Calculations with rVV10 in Quantum ESPRESSO 7.5 were carried out for 9 crystals that contain nitrogen, and the resulting density and effective electron mass are collected below. Mean atomic masses were determined from the formulae and are not outputs of the calculations.

| crystal | structure | mean atomic mass (u) | density (g/cm³) | electron mass (mₑ) |
|---|---|---|---|---|
| AlN | rock salt | 20 | 3.942 | 0.39 |
| AlB2PN2 | Cm | 18 | 2.168 | 0.48 |
| BN | P6_3/mmc | 12 | 2.253 | 0.55 |
| ZrIN | Pmmn | 77 | 5.217 | 0.44 |
| Al2B2P3N | P-6m2 | 23 | 1.994 | 0.28 |
| BN | R3m | 12 | 2.276 | 0.52 |
| InB2PN2 | Cm | 33 | 3.656 | 0.38 |
| BN | Fmm2 | 12 | 2.254 | 0.48 |
| AlGa4InN6 | Cmm2 | 42 | 6.083 | 0.12 |

A higher mean atomic mass mostly goes with a smaller effective electron mass. One departure from this is found for ZrIN compared with Al2B2P3N. The mean atomic mass is higher for ZrIN (77 u against 23 u), but the effective electron mass is larger (0.44 mₑ against 0.28 mₑ). Averaged over the 4 crystals that contain aluminium, the effective electron mass is 0.32 mₑ. For the remaining crystals the average is 0.47 mₑ.